We calculated the bulk modulus, shear modulus, density and mean nearest-neighbour distance of 7 crystals that contain oxygen with PW91, using SIESTA 5.4.2. The results are given in the table.

```
crystal    structure  bulk modulus (GPa)  shear modulus (GPa)  density (g/cm³)  mean nearest-neighbour distance (Å)
HfO2        I4_1/amd               183.8                42.25              8.2                                 2.07
TiIrO4          Cmmm               244.8                96.03              7.8                                 1.99
Ba2ZrHfO6     P4/mmm               153.9                98.41              7.1                                 2.28
Ag2ReTcO8        I-4                50.2                12.52              6.2                                 1.88
LiNbO3           R-3                82.6                39.66              4.3                                 1.95
MgO        rock salt               139.1               119.44              3.4                                 2.14
MgO         wurtzite                65.3                24.49              2.7                                 2.00
```

There is a tendency for the shear modulus to increase with the mean nearest-neighbour distance. For HfO2 and TiIrO4 the order is not as expected. HfO2 has a larger mean nearest-neighbour distance (2.07 Å against 1.99 Å) and a lower shear modulus (42.25 GPa against 96.03 GPa). The mean nearest-neighbour distance of TiIrO4 (1.99 Å) is close to that of MgO (wurtzite) (2.00 Å). The shear modulus, however, is 96.03 GPa for TiIrO4 and 24.49 GPa for MgO (wurtzite). Ba2ZrHfO6 has the largest mean nearest-neighbour distance, at 2.28 Å, and Ag2ReTcO8 the smallest, at 1.88 Å.